For each of 6 crystals that contain cadmium, the Poisson's ratio, elastic constant C11 and shear modulus were calculated with PBE+D3(BJ) using Quantum ESPRESSO and are given in the table below.

```
crystal         structure  Poisson's ratio  C11 (GPa)  shear modulus (GPa)
CdSnBr6                R3             0.28       30.7                  6.9
CdGeBr6                R3             0.28       34.5                  7.4
Cd2I3Cl              R-3m             0.28       42.8                  8.5
CdCl2           CdI2 type             0.29       54.8                  9.8
RbCdBr3  cubic perovskite             0.31       52.3                 12.3
CdO           zinc blende             0.43      105.8                 15.2
```

As a rule, the Poisson's ratio is higher for the crystals whose shear modulus is higher.